Maximum gap near the Fermi level and maximum atomic spin moment for a set of point defects in crystals that contain nitrogen

The table covers 7 point defects in crystals that contain nitrogen. Each row gives maximum gap near the Fermi level and maximum atomic spin moment as calculated with r2SCAN+D4, using the unnamed plane-wave code. I relaxed the crystal structures beforehand with r2SCAN, a different method from the one behind these values.

| crystal | crystal structure | defect | max. gap near the Fermi level (eV) | max. spin moment of an atom (μB) |
|---|---|---|---|---|
| NaCNO | R3m | Na vacancy, cell of 51 atoms | 5.050 | 0.04 |
| Li2PNO2 | Cmc2_1 | 12.5% C | 4.038 | 0.37 |
| AlGa2N3 | Cm | N vacancy (site 6 of 6), cell of 35 atoms | 2.337 | 0.07 |
| AlN | wurtzite | Al interstitial, cell of 49 atoms | 2.163 | 0.05 |
| LiNO3 | R-3c | N interstitial, cell of 31 atoms | 1.351 | 0.19 |
| Al2Ga3InN6 | Cm | Ga vacancy (site 3 of 3), cell of 35 atoms | 1.201 | 0.53 |
| Al2InN3 | Cm | far pair of C dopants, cell of 36 atoms | 0.960 | 0.39 |

As a rule, though not a strict one, a crystal with a larger maximum atomic spin moment has a smaller maximum gap near the Fermi level. Li2PNO2 with 12.5% C and the Al interstitial in AlN go against this: Li2PNO2 with 12.5% C has the larger maximum atomic spin moment (0.37 μB against 0.05 μB), yet its maximum gap near the Fermi level is larger, 4.038 eV against 2.163 eV. The maximum atomic spin moment is largest for the Ga vacancy in Al2Ga3InN6, at 0.53 μB, and smallest for the Na vacancy in NaCNO, at 0.04 μB.